Lattice parameter c, maximum atomic spin moment, mean nearest-neighbour distance and band gap of crystals of space group R3c that contain oxygen

Each row of the table belongs to one of 10 crystals of space group R3c that contain oxygen and shows its lattice parameter c, maximum atomic spin moment, mean nearest-neighbour distance and band gap, as SIESTA 5.4.2 calculates them with PBE.

| crystal | c (Å) | max. spin moment of an atom (μB) | mean nearest-neighbour distance (Å) | band gap (eV) |
|---|---|---|---|---|
| CrSnO3 | 13.35 | 2.4 | 2.03 | 0.00 |
| MnPbO3 | 13.36 | 2.9 | 2.06 | 0.00 |
| TiAlO3 | 13.45 | 0.9 | 1.92 | 0.00 |
| MnFeO3 | 13.61 | 3.8 | 1.96 | 0.00 |
| BiFeO3 | 13.78 | 3.5 | 2.08 | 0.00 |
| TiMnO3 | 13.91 | 4.4 | 1.92 | 0.88 |
| TiFeO3 | 13.93 | 3.7 | 1.93 | 0.00 |
| ScFeO3 | 14.15 | 4.0 | 1.97 | 0.33 |
| HfMnO3 | 14.43 | 4.5 | 2.07 | 1.96 |
| ZrMnO3 | 14.51 | 4.5 | 2.07 | 1.62 |

- The lattice parameter c ranges from 13.35 Å for CrSnO3 to 14.51 Å for ZrMnO3.
- In most cases, a crystal with a larger lattice parameter c also shows a larger maximum atomic spin moment.
- TiAlO3 runs against this tendency: its lattice parameter c is larger than that of CrSnO3 (13.45 Å against 13.35 Å), yet its maximum atomic spin moment is smaller (0.9 μB against 2.4 μB).
- When one element moves down its group and the rest stays the same, the lattice parameter c changes direction along the way: TiMnO3 13.91 Å, ZrMnO3 14.51 Å, HfMnO3 14.43 Å.

The band gaps here come from PBE, which usually gives smaller values than measurements do.